This table collects calculated surface energy and density of states near the Fermi level for 9 films that contain phosphorus. The calculations used PBE and were carried out in VASP.

| crystal | crystal structure | film | surface energy (J/m²) | DOS within 0.2 eV of the Fermi level (states/eV per atom) |
|---|---|---|---|---|
| B4AsPN2(11-20) | P3m1 | 4.4 Å | −0.021 | 0.11 |
| BaNi2P2(100) | I4/mmm | 4.0 Å | 0.720 | 0.46 |
| Ta2AsP(100) | Imm2 | 6.8 Å | 2.319 | 0.46 |
| WP(100) | Pnma | 14.2 Å | 2.243 | 0.49 |
| HfMoP2(010) | Imm2 | 6.8 Å | 2.018 | 0.67 |
| TaVP2(100) | Imm2 | 9.7 Å | 2.651 | 0.69 |
| Nb4PBr(110) | P4mm | 9.5 Å | 1.028 | 0.72 |
| MnP(100) | Pnma | 5.2 Å | 2.359 | 0.73 |
| CoWP(100) | Pnma | 8.7 Å | 2.823 | 0.81 |

The density of states near the Fermi level ranges from 0.11 states/eV per atom for B4AsPN2(11-20) to 0.81 states/eV per atom for CoWP(100). As a rule, the surface energy rises as the density of states near the Fermi level rises, although individual crystals deviate. Compare Nb4PBr(110) and Ta2AsP(100): the density of states near the Fermi level is 0.72 states/eV per atom for Nb4PBr(110) and 0.46 states/eV per atom for Ta2AsP(100), so Nb4PBr(110) has the higher density of states near the Fermi level. Its surface energy is nevertheless lower, at 1.028 J/m² against 2.319 J/m². A close match in density of states near the Fermi level (0.72 states/eV per atom for Nb4PBr(110), 0.73 states/eV per atom for MnP(100)) does not carry over to surface energy, which is 1.028 J/m² for Nb4PBr(110) and 2.359 J/m² for MnP(100).